# Computed formation energy, maximum zone-centre phonon frequency without LO shift and mean nearest-neighbour distance for a set of crystals that contain ruthenium

The table below lists the formation energy, maximum zone-centre phonon frequency without LO shift and mean nearest-neighbour distance of 13 crystals that contain ruthenium. All values were calculated with SevenNet-l3i5 in SevenNet 0.13.0.

```json
[
  {"crystal": "SrRuSe3", "structure": "cubic perovskite", "formation energy (eV/atom)": -0.46, "max. phonon at Γ, no LO shift (cm⁻¹)": 175.90, "mean nearest-neighbour distance (Å)": 2.7278},
  {"crystal": "CdNi2Ru", "structure": "Heusler", "formation energy (eV/atom)": 0.26, "max. phonon at Γ, no LO shift (cm⁻¹)": 196.40, "mean nearest-neighbour distance (Å)": 2.6180},
  {"crystal": "Ni2Cu2Ru", "structure": "C2/m", "formation energy (eV/atom)": 0.15, "max. phonon at Γ, no LO shift (cm⁻¹)": 243.45, "mean nearest-neighbour distance (Å)": 2.5035},
  {"crystal": "CoNiRu", "structure": "I4mm", "formation energy (eV/atom)": 0.11, "max. phonon at Γ, no LO shift (cm⁻¹)": 346.53, "mean nearest-neighbour distance (Å)": 2.4995},
  {"crystal": "RuSe2", "structure": "Pa-3", "formation energy (eV/atom)": -0.42, "max. phonon at Γ, no LO shift (cm⁻¹)": 251.59, "mean nearest-neighbour distance (Å)": 2.4988},
  {"crystal": "CoRu", "structure": "CsCl type", "formation energy (eV/atom)": 0.17, "max. phonon at Γ, no LO shift (cm⁻¹)": 174.57, "mean nearest-neighbour distance (Å)": 2.4947},
  {"crystal": "NiRuGe2", "structure": "Pmn2_1", "formation energy (eV/atom)": -0.32, "max. phonon at Γ, no LO shift (cm⁻¹)": 264.57, "mean nearest-neighbour distance (Å)": 2.4277},
  {"crystal": "NiRu3Si3Ge", "structure": "Pm", "formation energy (eV/atom)": -0.51, "max. phonon at Γ, no LO shift (cm⁻¹)": 401.62, "mean nearest-neighbour distance (Å)": 2.4130},
  {"crystal": "Ba3Ru2SnO9", "structure": "Cmmm", "formation energy (eV/atom)": -1.85, "max. phonon at Γ, no LO shift (cm⁻¹)": 637.31, "mean nearest-neighbour distance (Å)": 2.2110},
  {"crystal": "Sr2ZrRuO6", "structure": "Amm2", "formation energy (eV/atom)": -2.45, "max. phonon at Γ, no LO shift (cm⁻¹)": 765.82, "mean nearest-neighbour distance (Å)": 2.1773},
  {"crystal": "ScRuBi2O6", "structure": "P4/mmm", "formation energy (eV/atom)": -1.41, "max. phonon at Γ, no LO shift (cm⁻¹)": 775.29, "mean nearest-neighbour distance (Å)": 2.1585},
  {"crystal": "KScRu2O6", "structure": "I-42m", "formation energy (eV/atom)": -1.53, "max. phonon at Γ, no LO shift (cm⁻¹)": 654.30, "mean nearest-neighbour distance (Å)": 2.0703},
  {"crystal": "CrRuCN", "structure": "P6_3mc", "formation energy (eV/atom)": 0.15, "max. phonon at Γ, no LO shift (cm⁻¹)": 673.13, "mean nearest-neighbour distance (Å)": 1.9842}
]
```

Of the crystals in the table, CdNi2Ru has the highest formation energy, at 0.26 eV/atom, and Sr2ZrRuO6 has the lowest, at −2.45 eV/atom. Across most of the table, the crystals with a higher formation energy are the ones with a lower maximum zone-centre phonon frequency without LO shift. This does not hold for CrRuCN and SrRuSe3. Although CrRuCN has the higher formation energy of the two (0.15 eV/atom against −0.46 eV/atom), its maximum zone-centre phonon frequency without LO shift is higher, at 673.13 cm⁻¹ against 175.90 cm⁻¹. Among the crystals, 4 contain oxygen. Their mean formation energy is −1.81 eV/atom, compared with −0.10 eV/atom for the remaining ones.